**Table of lattice parameter a, formation energy and net spin moment per atom for crystals of space group C222**

Calculations with PBEsol, performed in the unnamed plane-wave code, provide the lattice parameter a, formation energy and net spin moment per atom of the 7 crystals of space group C222 shown below.

| crystal | a (Å) | formation energy (eV/atom) | net moment per atom (μB) |
|---|---|---|---|
| Fe2TeSe | 5.60 | 0.15 | 0.000 |
| Mg12Co5Ni | 5.16 | 0.04 | 0.243 |
| Mg4CoNi | 5.12 | −0.01 | 0.127 |
| Hf2TiRuO8 | 5.53 | −2.68 | 0.167 |
| HfTiV2O8 | 5.35 | −2.81 | 0.163 |
| HfTiNb2O8 | 5.56 | −2.91 | 0.093 |
| HfTiTa2O8 | 5.58 | −2.96 | 0.107 |

At 0.243 μB, Mg12Co5Ni has the largest net spin moment per atom in the table, and Fe2TeSe, at 0.000 μB, has the smallest. Crystals with a larger lattice parameter a generally have a smaller net spin moment per atom. Compared with Mg4CoNi, Hf2TiRuO8 has a larger lattice parameter a (5.53 Å versus 5.12 Å) but a larger net spin moment per atom (0.167 μB versus 0.127 μB), contrary to the general pattern.